### Band gap, electron affinity and ionisation energy across films that contain tellurium

I ran HISS calculations in the unnamed plane-wave code for 14 films that contain tellurium. The table gives their band gap, electron affinity and ionisation energy. The crystal structures had been relaxed beforehand with PBEsol, a different method from the one used here.

| crystal | crystal structure | film | band gap (eV) | electron affinity (eV) | ionisation energy (eV) |
|---|---|---|---|---|---|
| TeO2(101) | P4_12_12 | 12.2 Å | 4.3 | 3.002 | 7.3 |
| MgZnTe2(110) | – | 11 Å, Te at the surface | 3.1 | 3.218 | 6.3 |
| Mg5Zn5Te6Se4(110) | – | 11 Å, Se at the surface | 3.0 | 3.362 | 6.3 |
| Mg5Zn5Te6S4(110) | – | 11 Å, S at the surface | 2.8 | 3.423 | 6.2 |
| Ag6TeO6(11-20) | R-3 | 10.3 Å | 2.0 | 4.103 | 6.1 |
| ZrInAgTe3(010) | P2_1/m | 8.2 Å | 1.2 | 4.206 | 5.4 |
| GeSn4Te5(11-20) | R-3m | 4.4 Å | 1.1 | 3.688 | 4.8 |
| Rh4SbAs3Te4(001) | – | 12 Å, Sb at the surface | 0.8 | 4.517 | 5.3 |
| Hg2Pb3Te5(11-20) | – | 11 Å, Hg at the surface | 0.8 | 4.518 | 5.3 |
| RhAsTe(001) | – | 12 Å, As at the surface | 0.8 | 4.562 | 5.3 |
| Rh4As3PTe4(001) | – | 12 Å, P at the surface | 0.7 | 4.617 | 5.3 |
| Rh4BiAs3Te4(001) | – | 12 Å, Bi at the surface | 0.6 | 4.307 | 4.9 |
| Ge2Pb3Te5(11-20) | – | 11 Å, Ge at the surface | 0.4 | 4.487 | 4.9 |
| PbTe(11-20) | – | 11 Å, Pb at the surface | 0.2 | 4.304 | 4.5 |

The ionisation energy ranges from 4.5 eV for PbTe(11-20) to 7.3 eV for TeO2(101). Crystals with a higher ionisation energy mostly have a larger band gap as well. It is a tendency, not a strict rule. Against this, Rh4As3PTe4(001) has a higher ionisation energy than GeSn4Te5(11-20) (5.3 eV against 4.8 eV). Its band gap, 0.7 eV, is smaller than that of GeSn4Te5(11-20), 1.1 eV. For the 3 crystals that contain zinc, I get a mean ionisation energy of 6.3 eV. The remaining ones give 5.4 eV.